For 10 crystals of four elements, we calculated the band gap and effective hole mass with r2SCAN, using VASP, and the results are collected in the table below. Unlike the other columns, the mean atomic mass comes from the formula rather than from the calculations.

```
crystal,structure,mean atomic mass (u),band gap (eV),hole mass (mₑ)
Na6SbAsO8,P23,28.9,3.305,4.15
Rb2LiVS4,Fddd,44.6,1.855,2.00
SnPbI2F2,P4mm,103.0,2.053,1.24
Mg5HgSe2S4,Cm,50.7,2.059,0.62
GaIn3Te2Se2,C2,103.4,0.500,0.39
AlGaCu2Se4,P222_1,67.5,0.956,0.34
Sr2NbBiO6,Amm2,57.3,3.649,1.51
CsSnBr2Cl,P4/mmm,89.4,0.673,0.07
Tl2SnPbF6,P4/mmm,84.9,0.977,0.28
Cs2AgSbI6,Fm-3m,125.7,0.596,0.31
```

There is a broad tendency for the band gap to be larger in crystals whose effective hole mass is larger. Compare GaIn3Te2Se2 with Tl2SnPbF6. The effective hole mass is larger for GaIn3Te2Se2 (0.39 mₑ against 0.28 mₑ), but the band gap of GaIn3Te2Se2 is smaller (0.500 eV against 0.977 eV).